Computed volume per atom, density and formation energy of selected crystals that contain indium

Calculated values of volume per atom, density and formation energy for 17 crystals that contain indium follow. Method: MACE-MPA-0. Program: MACE 0.3.16. The column of mean atomic mass comes from the chemical formula alone.

| crystal | structure | volume per atom (Å³) | mean atomic mass (u) | density (g/cm³) | formation energy (eV/atom) |
|---|---|---|---|---|---|
| Al2GaInAs3P | Amm2 | 24.2 | 61.8 | 4.234 | -0.38 |
| Li2AlInTe4 | I-4 | 32.0 | 83.3 | 4.327 | -0.70 |
| Li3AlGaInO6 | Cm | 9.7 | 27.4 | 4.697 | -2.23 |
| In3B2As3P2 | R3m | 22.0 | 65.3 | 4.932 | 0.14 |
| In4TeSeS2 | Fmm2 | 30.0 | 91.2 | 5.057 | -0.40 |
| In8AsP7 | R3 | 24.8 | 75.6 | 5.063 | -0.09 |
| Y4ScInN6 | P-6m2 | 16.3 | 50.0 | 5.074 | -1.35 |
| AlGaIn2Sb4 | Pmm2 | 32.8 | 101.7 | 5.142 | -0.14 |
| AlGa2InAs2N2 | P3m1 | 17.8 | 57.4 | 5.347 | -0.13 |
| InCuTe2 | R3m | 31.2 | 108.4 | 5.775 | -0.26 |
| NbInO4 | P2/c | 12.6 | 45.3 | 5.948 | -2.35 |
| ScGaInN3 | I4mm | 12.1 | 45.3 | 6.200 | -0.50 |
| In2CO | P3m1 | 16.8 | 64.4 | 6.373 | -0.17 |
| La2InNi2 | P4/mbm | 22.8 | 102.0 | 7.428 | -0.46 |
| Y4InAgHg2 | R-3m | 25.7 | 122.4 | 7.909 | -0.47 |
| InNi2AgSb | P3m1 | 17.5 | 92.4 | 8.740 | -0.11 |
| InNi2Sb | P2_1 | 16.8 | 88.5 | 8.749 | -0.04 |

A higher mean atomic mass mostly goes with a larger volume per atom in this table. Compare La2InNi2 and Li2AlInTe4: mean atomic mass 102.0 u against 83.3 u, volume per atom 22.8 Å³ against 32.0 Å³. Despite the higher mean atomic mass, La2InNi2 has the smaller volume per atom. For AlGaIn2Sb4 the volume per atom is 32.8 Å³, the largest volume per atom listed. For Li3AlGaInO6 it is 9.7 Å³, the smallest volume per atom listed.